## Minimum optical phonon frequency and band gap for a set of crystals of space group P2/m

The table covers 6 crystals of space group P2/m. Each row gives minimum optical phonon frequency and band gap as calculated with PBEsol, using VASP.

| crystal | min. optical phonon at Γ (cm⁻¹) | band gap (eV) |
|---|---|---|
| NbMo3 | 180 | 0.000 |
| Ni5Pd | 103 | 0.000 |
| Y3Sc2AlN6 | 53 | 0.146 |
| Si3Ge | 73 | 0.405 |
| Ge3SnO8 | 132 | 1.173 |
| TiGe3O8 | 103 | 1.303 |

The minimum optical phonon frequency tells you little about the band gap here. The two show no clear link in this table. The crystals that contain germanium (3 of them) have a mean band gap of 0.960 eV, the others one of 0.049 eV. The band gaps here come from PBEsol, which usually underestimates them compared with measurement.